For 15 crystals of space group R3, the table reports the volume per atom and density, computed at the PET-OMat-S level in UPET 0.3.1. Mean atomic masses are derived from the formulas and do not depend on the calculations.

```
crystal     volume per atom (Å³)  density (g/cm³)  mean atomic mass (u)
Mg2VBO6                     9.87              3.5                 20.64
Li7TaO6                     9.43              4.1                 23.25
Ti2AlGaO6                  10.21              4.7                 28.84
TiVMn2O6                   11.20              4.5                 30.47
GaFe3O6                    10.47              5.3                 33.33
Y2AlN3                     15.36              4.4                 41.14
ZrMn2SnO6                  12.43              5.6                 41.58
MgCu2WO6                   10.89              6.6                 43.12
ScMn2BiO6                  12.21              6.3                 45.98
LiTiSnBiO6                 12.36              6.4                 47.85
Fe4TeS7                    14.06              5.7                 47.95
Si3Sn                      23.71              3.6                 50.74
Ni3PtSi4                   12.33              8.1                 60.44
Co3Ni3Pd                   11.50              9.5                 65.61
Pt4SiGe3                   16.40             13.0                128.29
```

As a tendency, the volume per atom is larger for crystals whose mean atomic mass is higher. One case that departs from this is Co3Ni3Pd, whose mean atomic mass of 65.61 u exceeds the 41.14 u of Y2AlN3, while its volume per atom of 11.50 Å³ is smaller than the 15.36 Å³ of Y2AlN3. The volume per atom ranges from 9.43 Å³ for Li7TaO6 to 23.71 Å³ for Si3Sn.

Users should be aware that some crystals in this set exist only on paper, and that calculations of this kind do not show whether every crystal can be made.